This table brings together 15 crystals that contain sodium and their band gap on the k-point mesh and net spin moment per atom. The numbers come from r2SCAN calculations run in VASP. The atomic positions and cell shapes were relaxed in advance, using PBE+U. Gaps under 0.1 eV are given as zero. The mean atomic mass is not a result of the calculations. It follows directly from the formula.

```
crystal              gap on the k-point mesh (eV)  mean atomic mass (u)  net moment per atom (μB)
KNa2VO3 (Pnma)                               0.46                    26                      0.00
NaCrS2O8 (C2/m)                              2.41                    22                      0.25
Na2Li3VO5 (C2/c)                             2.67                    18                      0.00
NaVPbO4 (Pnma)                               2.46                    49                      0.00
Na4CoP2O8 (P-1)                              1.78                    23                      0.20
Na3Co2F7 (Fmmm)                              1.70                    27                      0.00
NaCr4AgO8 (Pmmn)                             0.00                    33                      0.71
Na2V3MnO8 (R3c)                              0.69                    27                      0.57
Na4VFe3O8 (C2/m)                             0.00                    27                      0.81
Na2CrSiO5 (Pmmn)                             0.63                    23                      0.22
Na2CoAgO3 (P-1)                              0.78                    37                      0.00
NaLuNi6O8 (P1)                               0.00                    42                      0.26
K2NaCoF6 (I4/mmm)                            1.09                    27                      0.00
Na2CoNiO3 (C2/c)                             0.96                    30                      0.00
Na2Mn2Ga2O7 (P-3m1)                          0.00                    31                      0.61
```

The 5 crystals that contain cobalt have a mean net spin moment per atom of 0.04 μB. The others average 0.34 μB. As a rule of thumb, the net spin moment per atom tends to be smaller where the band gap on the k-point mesh is larger. There are exceptions. Not every crystal fits, though. NaCrS2O8 has a larger band gap on the k-point mesh than KNa2VO3 (2.41 eV against 0.46 eV), yet a larger net spin moment per atom (0.25 μB against 0.00 μB).